We calculated the density of states near the Fermi level, density and volume per atom of 7 crystals of space group P-4m2 that contain antimony. The method was SCAN, and the program was VASP. The results fill the table below. One column needs no calculation. The mean atomic mass comes straight from the formula.

```
crystal   DOS within 0.2 eV of the Fermi level (states/eV per atom)  mean atomic mass (u)  density (g/cm³)  volume per atom (Å³)
BSbN2                                                         0.523                    40            6.423                10.380
Sb2AsN                                                        0.256                    83            5.670                24.341
Zr2AlSb3                                                      0.346                    96            7.111                22.366
Zr2CuSb3                                                      0.536                   102            7.803                21.679
Zr2GaSb3                                                      0.346                   103            7.695                22.208
Zr2PdSb3                                                      0.498                   109            8.182                22.128
InAuSb2                                                       0.471                   139            7.396                31.171
```

Sort the crystals by density of states near the Fermi level, and the volume per atom mostly falls as you go. Not every crystal fits. InAuSb2 has a higher density of states near the Fermi level than Zr2AlSb3, 0.471 states/eV per atom against 0.346 states/eV per atom. Yet its volume per atom is larger, 31.171 Å³ against 22.366 Å³. At the top for density of states near the Fermi level stands Zr2CuSb3, with 0.536 states/eV per atom. At the bottom stands Sb2AsN, with 0.256 states/eV per atom.